**Worked example: density and mean nearest-neighbour distance of crystals that contain sulfur**

Let us work through a set of 11 crystals that contain sulfur. Their density and mean nearest-neighbour distance were calculated with GPAW at the PBEsol level and are listed below. The mean atomic mass listed here follows from the formula and does not depend on the calculations.

\begin{tabular}{lrrr}
\hline
crystal & density (g/cm³) & mean nearest-neighbour distance (Å) & mean atomic mass (u) \\
\hline
Hg3SnTeS3 (Pmm2) & 8.6 & 2.743 & 118.0 \\
Hg6SeS5 (P3m1) & 7.6 & 2.560 & 120.2 \\
Ti3Pb2S2 (R-3m) & 7.4 & 2.529 & 88.9 \\
InCu6AuS4 (R-3) & 7.1 & 2.419 & 68.4 \\
ZrS (P4/nmm) & 5.9 & 2.588 & 61.6 \\
Sr2Cu2SeSF2 (P4mm) & 5.5 & 2.426 & 56.4 \\
BaTeS2 (P-42\_1m) & 5.3 & 2.673 & 82.3 \\
ZnCdSeS (P3m1) & 5.1 & 2.438 & 72.2 \\
Cu3SbS4 (I-42m) & 4.8 & 2.292 & 55.1 \\
LiCuS2 (Pnnm) & 3.5 & 2.303 & 33.7 \\
GeS2 (P3\_221) & 3.4 & 2.241 & 45.6 \\
\hline
\end{tabular}

Reading down the density column, Hg3SnTeS3 has the highest value at 8.6 g/cm³, and GeS2 has the lowest at 3.4 g/cm³. Comparing the columns, crystals with a higher density mostly have a higher mean atomic mass as well. An exception appears with InCu6AuS4 and BaTeS2. Although InCu6AuS4 has the higher density (7.1 g/cm³ against 5.3 g/cm³), its mean atomic mass of 68.4 u is lower than the 82.3 u of BaTeS2. The reason BaTeS2 is less dense than InCu6AuS4, despite its heavier atoms, is the volume per atom, 25.7 Å³ for BaTeS2 against 16.0 Å³ for InCu6AuS4.